For 8 molybdenum vacancies, the table gives the outward shift of the neighbours, defect formation energy and maximum shift of a host atom. These are calculated values, obtained with PBEsol in Quantum ESPRESSO.

```
crystal	crystal structure	defect	mean outward shift of neighbours (Å)	defect formation energy (eV)	max. shift of a host atom (Å)
PtMoO4	Cmmm	Mo vacancy, cell of 23 atoms	0.136	4.176	0.18
TaMoN2	P-6m2	Mo vacancy, cell of 35 atoms	0.054	-0.580	0.12
WMo3N4	P-6m2	Mo vacancy (site 2 of 2), cell of 31 atoms	0.003	0.120	0.10
WMo7N8	Cm	Mo vacancy (site 5 of 5), cell of 31 atoms	-0.006	1.248	0.13
TiMo	CsCl type	Mo vacancy, cell of 31 atoms	-0.011	2.045	0.06
WMo5	P4/mmm	Mo vacancy (site 2 of 3), cell of 23 atoms	-0.022	3.260	0.04
TaMo	R-3m	Mo vacancy (next to 6 Mo and 2 Ta), cell of 31 atoms	-0.028	4.118	0.08
MoB2	P6/mmm	Mo vacancy, cell of 23 atoms	-0.044	0.407	0.05
```

At 0.136 Å, the Mo vacancy in PtMoO4 tops the table in outward shift of the neighbours, while the Mo vacancy in MoB2 sits at the bottom with -0.044 Å. Crystals with a larger outward shift of the neighbours tend to have a larger maximum shift of a host atom as well, though the trend has exceptions. The trend does not hold for the Mo vacancy in TaMoN2 compared with the Mo vacancy in WMo7N8. Although the Mo vacancy in TaMoN2 has the larger outward shift of the neighbours, 0.054 Å against -0.006 Å, its maximum shift of a host atom of 0.12 Å is smaller than the 0.13 Å of the Mo vacancy in WMo7N8.